# Calculated bulk modulus, maximum zone-centre phonon frequency without LO shift, elastic constant C33 and shear modulus for crystals that contain oxygen

All values in the table come from SevenNet-l3i5+D3(BJ) calculations in SevenNet 0.13.0, and they cover the bulk modulus, maximum zone-centre phonon frequency without LO shift, elastic constant C33 and shear modulus of 19 crystals that contain oxygen.

| crystal | structure | bulk modulus (GPa) | max. phonon at Γ, no LO shift (cm⁻¹) | C33 (GPa) | shear modulus (GPa) |
|---|---|---|---|---|---|
| Ca2TiSiO6 | P4/mmm | 212 | 860.13 | 322.14 | 119 |
| NaSn2BiO6 | P4/mmm | 153 | 765.18 | 296.49 | 72 |
| Mg4ZnO5 | R-3m | 154 | 633.63 | 295.92 | 95 |
| La2ScAlO6 | P4/mmm | 185 | 752.95 | 280.72 | 77 |
| Ca2TaAlO6 | P4/mmm | 181 | 814.90 | 263.61 | 102 |
| Cu2GeSnO6 | R3 | 191 | 627.39 | 249.30 | 47 |
| SrZn3O4 | R-3m | 141 | 509.10 | 234.94 | 43 |
| Mg2HfTiO6 | R3 | 157 | 679.51 | 228.03 | 77 |
| MgZn3CdO5 | R3m | 127 | 597.91 | 224.81 | 31 |
| Sr3TaAl3Si2O14 | P321 | 104 | 967.68 | 199.41 | 52 |
| MgCdSn2O6 | R3 | 139 | 615.19 | 181.54 | 58 |
| MgCd4O5 | R3m | 105 | 558.64 | 177.20 | 19 |
| ZnSnO3 | R3m | 152 | 526.01 | 155.23 | 35 |
| LuScO3 | R-3c | 137 | 631.51 | 147.85 | 41 |
| Li2TaOF5 | P3_1 | 56 | 902.72 | 114.96 | 36 |
| BaGaBH2O3 | P6_3/m | 73 | 1571.87 | 97.30 | 24 |
| ZnAl2SnO6 | P-3m1 | 106 | 877.83 | 81.08 | 56 |
| LaBiTe2O | P4/nmm | 52 | 419.50 | 61.41 | 18 |
| ZnI2O6 | P3 | 39 | 742.02 | 38.32 | 20 |

Where the bulk modulus is higher, the elastic constant C33 tends to be higher too. Compare Cu2GeSnO6 with NaSn2BiO6. The bulk modulus of Cu2GeSnO6 is higher (191 GPa against 153 GPa), and still its elastic constant C33 of 249.30 GPa is lower than that of NaSn2BiO6, which is 296.49 GPa. In terms of elastic constant C33, the range runs from 38.32 GPa for ZnI2O6 up to 322.14 GPa for Ca2TiSiO6. With 153 GPa for NaSn2BiO6 and 152 GPa for ZnSnO3, the bulk modulus is close, but the elastic constant C33 comes out at 296.49 GPa and 155.23 GPa respectively.